We look at 10 films with (100) faces in this table. The columns hold the net spin moment per atom and work function. Every value was calculated with Quantum ESPRESSO using PBEsol.

\begin{tabular}{lrrrr}
\hline
crystal & crystal structure & film & net moment per atom (μB) & work function (eV) \\
\hline
CrO2(100) & P4\_2/mnm & 6.6 Å & 0.67 & 5.998 \\
FeCoB2(100) & Pmn2\_1 & 6.0 Å & 0.30 & 5.159 \\
Ti3Nb3Se2O10(100) & – & 10 Å, Se at the surface & 0.07 & 5.078 \\
Ni2Cu(100) & I4/mmm & 3.7 Å & 0.47 & 4.608 \\
Fe2Ni3(100) & – & 7 Å, Fe at the surface & 1.55 & 4.413 \\
MnFe6(100) & C2/m & 13.1 Å & 2.12 & 4.405 \\
FeNi(100) & P4/nmm & 7.3 Å & 1.67 & 4.331 \\
Cr2AlB2(100) & Cmmm & 8.7 Å & 0.26 & 4.329 \\
Mn2CrSe3(100) & Immm & 7.4 Å & 2.18 & 4.221 \\
NbVN2(100) & Imm2 & 7.1 Å & 0.19 & 4.117 \\
\hline
\end{tabular}

In this table, knowing the net spin moment per atom of a crystal tells you little about its work function. The two are not clearly linked. Start with the extremes. Mn2CrSe3(100) has the largest net spin moment per atom in the table, at 2.18 μB. Ti3Nb3Se2O10(100) has the smallest, at 0.07 μB.